For 8 crystals of space group I4/mmm, the table reports the volume per atom, minimum optical phonon frequency, formation energy and maximum zone-centre phonon frequency without LO shift, computed at the SevenNet-l3i5 level in SevenNet.

| crystal | volume per atom (Å³) | min. optical phonon at Γ (cm⁻¹) | formation energy (eV/atom) | max. phonon at Γ, no LO shift (cm⁻¹) |
|---|---|---|---|---|
| Ca5Se4O | 24.4 | -166 | -2.0707 | 382.71 |
| MgGa2O4 | 11.0 | -327 | -1.3517 | 826.02 |
| YSc2InN4 | 12.8 | 156 | -1.2775 | 538.43 |
| Zr4TaC5 | 12.8 | 93 | -0.8248 | 588.24 |
| Al4Co2RhRu | 12.6 | 133 | -0.7717 | 345.94 |
| Ni2RuSi6 | 13.9 | 111 | -0.4090 | 384.85 |
| ZnGa2Ir2 | 16.5 | 66 | -0.0898 | 266.15 |
| PtRhIr2 | 14.8 | 96 | 0.0075 | 154.98 |

Of the crystals listed, MgGa2O4 has the highest maximum zone-centre phonon frequency without LO shift (826.02 cm⁻¹) and PtRhIr2 the lowest (154.98 cm⁻¹). A higher maximum zone-centre phonon frequency without LO shift goes, for most of the crystals, with a lower formation energy. Zr4TaC5 and Ca5Se4O run against the tendency: with a maximum zone-centre phonon frequency without LO shift of 588.24 cm⁻¹ against 382.71 cm⁻¹, Zr4TaC5 has the higher maximum zone-centre phonon frequency without LO shift, whereas its formation energy, -0.8248 eV/atom against -2.0707 eV/atom, is higher. Ca5Se4O and Ni2RuSi6 differ little in the maximum zone-centre phonon frequency without LO shift, at 382.71 cm⁻¹ and 384.85 cm⁻¹, but their formation energy, -2.0707 eV/atom and -0.4090 eV/atom, is distinctly different. Negative entries in the phonon frequency table stand for imaginary frequencies. Where these occur, the structure is not stable in this form.